This table collects calculated minimum direct gap and minimum optical phonon frequency for 15 crystals of four elements. The calculations used r2SCAN and were carried out in VASP 6.6.1.

```
crystal      structure  minimum direct gap (eV)  min. optical phonon at Γ (cm⁻¹)
Sc2GaInO6        P-3m1                     2.70                             83.4
Al3Ga2InP6          Pm                     1.85                             66.0
Al3SbAsP          Imm2                     1.55                             78.0
Y2AlGaN4          P2/m                     1.51                             48.5
BaCdAsF         P4/nmm                     1.30                             56.6
AlGaSbP            R3m                     0.84                             77.1
AlGaIn2As4       P-42m                     0.74                             56.1
GaIn2SbP2         Imm2                     0.71                             68.5
Al3GaSb2As2         Pm                     0.69                             55.9
GaIn3As2P2        Pmm2                     0.60                             55.3
RbPb2PBr2        P-6m2                     0.56                             34.5
AlInSbAs          Pmm2                     0.56                             63.2
AlInSbP          P-4m2                     0.53                             49.7
AlInSbAs         P-4m2                     0.45                             46.8
In3BAs2P2         Pmm2                     0.30                             37.1
```

There is a positive tendency: where the minimum direct gap is larger, the minimum optical phonon frequency is usually higher. Y2AlGaN4 is an exception to this: its minimum direct gap is larger than that of AlInSbAs (Pmm2) (1.51 eV against 0.56 eV), yet its minimum optical phonon frequency is lower (48.5 cm⁻¹ against 63.2 cm⁻¹). The largest and smallest values of minimum optical phonon frequency are found for Sc2GaInO6 (83.4 cm⁻¹) and RbPb2PBr2 (34.5 cm⁻¹) respectively. Not every crystal here is known to be makeable. Some exist only on paper, and calculations of this kind do not settle the question.